The following table gathers 11 films that contain zinc, together with their minimum direct gap and electron affinity as calculated at the LDA level in CP2K 2026.2. All calculations start from structures that were relaxed with PBEsol in a previous step.

<table>
<tr><th>crystal</th><th>crystal structure</th><th>film</th><th>minimum direct gap (eV)</th><th>electron affinity (eV)</th></tr>
<tr><td>ZnCdO2(11-20)</td><td>P3m1</td><td>6.8 Å</td><td>0.893</td><td>5.333</td></tr>
<tr><td>ZnCd3Se4(11-20)</td><td>P3m1</td><td>8.4 Å</td><td>1.604</td><td>4.323</td></tr>
<tr><td>Zn5Se2S3(100)</td><td>C2</td><td>8.6 Å</td><td>1.413</td><td>4.278</td></tr>
<tr><td>ZnS(10-10)</td><td>P6_3mc</td><td>4.4 Å</td><td>0.632</td><td>4.256</td></tr>
<tr><td>Zn2SeS(10-10)</td><td>P6_3mc</td><td>16.8 Å</td><td>1.426</td><td>4.158</td></tr>
<tr><td>MgZnO2(11-20)</td><td>P3m1</td><td>8.2 Å</td><td>2.017</td><td>4.001</td></tr>
<tr><td>MgZnSe2(11-20)</td><td>R3m</td><td>8.2 Å</td><td>2.150</td><td>3.893</td></tr>
<tr><td>Zn3Cd2SeS4(11-20)</td><td>R3m</td><td>4.0 Å</td><td>2.311</td><td>3.782</td></tr>
<tr><td>Zn5Te3S2(11-20)</td><td>R3m</td><td>8.2 Å</td><td>1.815</td><td>3.695</td></tr>
<tr><td>Zn2TeS(11-20)</td><td>P3m1</td><td>4.0 Å</td><td>3.012</td><td>2.948</td></tr>
<tr><td>Mg4ZnO5(010)</td><td>Immm</td><td>4.2 Å</td><td>2.563</td><td>2.716</td></tr>
</table>

As for the minimum direct gap, the two ends of the range are marked by Zn2TeS(11-20) with 3.012 eV and by ZnS(10-10) with 0.632 eV. There is a general tendency in the table for the minimum direct gap to decrease as the electron affinity increases. Not every pair follows the trend. Compare ZnCd3Se4(11-20) and ZnS(10-10): the electron affinity is 4.323 eV for ZnCd3Se4(11-20) and 4.256 eV for ZnS(10-10), while the minimum direct gap is 1.604 eV and 0.632 eV, so here the minimum direct gap is larger for the crystal whose electron affinity is larger. A further exception is MgZnSe2(11-20). Its electron affinity of 3.893 eV is larger than that of Zn5Te3S2(11-20), which has 3.695 eV, but its minimum direct gap is larger, at 2.150 eV compared with 1.815 eV.